# Calculated maximum atomic spin moments of crystals of space group I-4m2

The table below gives maximum atomic spin moments for 14 crystals of space group I-4m2, calculated with PBE using SIESTA 5.4.2. Before these calculations, all structures had been relaxed with PBEsol. Keep in mind that the mean atomic mass is fixed by the formula alone and is not a calculated result.

```
crystal    mean atomic mass (u)  max. spin moment of an atom (μB)
TaMnC                     82.63                               2.2
ZrVIrSi2                  78.11                               1.8
TlFeNiS2                  76.61                               1.9
LaCoAgSi2                 72.38                               1.0
CrWCN                     65.46                               2.2
CoNiCu2                   61.18                               1.6
NbMnC                     53.29                               2.3
ZrMnC                     52.72                               2.4
AlCoNiCu                  52.04                               0.8
HfVO4                     48.90                               1.0
NbRuO4                    43.00                               0.3
NbVO4                     34.64                               1.7
Na2MnNiO4                 27.95                               3.4
Li2FeCoO4                 24.08                               2.8
```

In this table the mean atomic mass and the maximum atomic spin moment show no clear relation. The mean maximum atomic spin moment is 2.6 μB among the 4 crystals that contain manganese and 1.5 μB among the others. The mean atomic mass is almost the same for ZrMnC (52.72 u) and AlCoNiCu (52.04 u), yet the maximum atomic spin moment differs clearly, 2.4 μB against 0.8 μB.